Crystals that contain magnesium: density, formation energy and volume per atom

We calculate the density, formation energy and volume per atom of 12 crystals that contain magnesium with PET-MAD-S 1.6, using UPET, and collect the results in the table below. We take the mean atomic mass from the formula, not from the calculations.

| crystal | structure | density (g/cm³) | formation energy (eV/atom) | volume per atom (Å³) | mean atomic mass (u) |
|---|---|---|---|---|---|
| Mg3H3N | Pm-3m | 2.05 | −0.5357 | 10.390 | 12.85 |
| Mg2NF | P-3m1 | 2.92 | −1.7695 | 11.589 | 20.40 |
| MgF2 | Imma | 1.92 | −3.6969 | 17.978 | 20.77 |
| Mg2CdC3N6 | C2/m | 3.34 | −0.5642 | 11.631 | 23.42 |
| CaMg2 | P6_3/mmc | 1.71 | −0.1414 | 28.730 | 29.56 |
| Mg3ZnSi2Sn2N8 | C2 | 4.67 | −0.8184 | 12.092 | 34.00 |
| MgPd3N3F3 | Pm | 5.67 | −0.4927 | 12.969 | 44.26 |
| Mg2TeS | P3m1 | 3.11 | −1.3205 | 27.780 | 52.07 |
| Mg2TeS | Pmn2_1 | 3.13 | −1.3314 | 27.646 | 52.07 |
| Mg3Ru2 | P4_132 | 5.58 | −0.1472 | 16.359 | 55.01 |
| Mg3ZnTe4 | Cmmm | 5.19 | −0.7907 | 25.959 | 81.09 |
| MgZnTe2 | P-4m2 | 4.62 | −0.8261 | 30.995 | 86.22 |

In most cases, a larger volume per atom goes together with a higher mean atomic mass. The tendency does not hold for CaMg2 and Mg3Ru2. With 28.730 Å³ against 16.359 Å³, CaMg2 has the larger volume per atom, yet its mean atomic mass (29.56 u) is lower than that of Mg3Ru2 (55.01 u). MgF2 and Mg3ZnSi2Sn2N8 likewise go against it. With 17.978 Å³, MgF2 has a larger volume per atom than Mg3ZnSi2Sn2N8 with 12.092 Å³, yet the mean atomic mass of MgF2 (20.77 u) is lower than that of Mg3ZnSi2Sn2N8 (34.00 u). Averaging the volume per atom gives 11.734 Å³ over the 5 crystals that contain nitrogen and 25.064 Å³ over the others.